Computed band gaps of selected crystals of space group C2/m that contain oxygen

For 9 crystals of space group C2/m that contain oxygen, the band gaps were calculated in GPAW 26.7.0 with r2SCAN. The results are tabulated here. The column of mean atomic mass comes from the chemical formula alone.

| crystal | band gap (eV) | mean atomic mass (u) |
|---|---|---|
| NbAlO4 | 4.0 | 31 |
| Mg2GeSn2O8 | 2.5 | 37 |
| AlInO3 | 3.2 | 38 |
| NaCo2AgO4 | 1.2 | 39 |
| Y2Ge2O7 | 4.8 | 40 |
| Al3W2MoO12 | 0.0 | 41 |
| La2YCu3O6 | 2.8 | 54 |
| Sr2TaInO6 | 4.6 | 57 |
| HfSnO4 | 3.5 | 60 |

Of all entries, Y2Ge2O7 shows the largest band gap (4.8 eV) and Al3W2MoO12 the smallest band gap (0.0 eV). No trend links the mean atomic mass to the band gap among the listed crystals.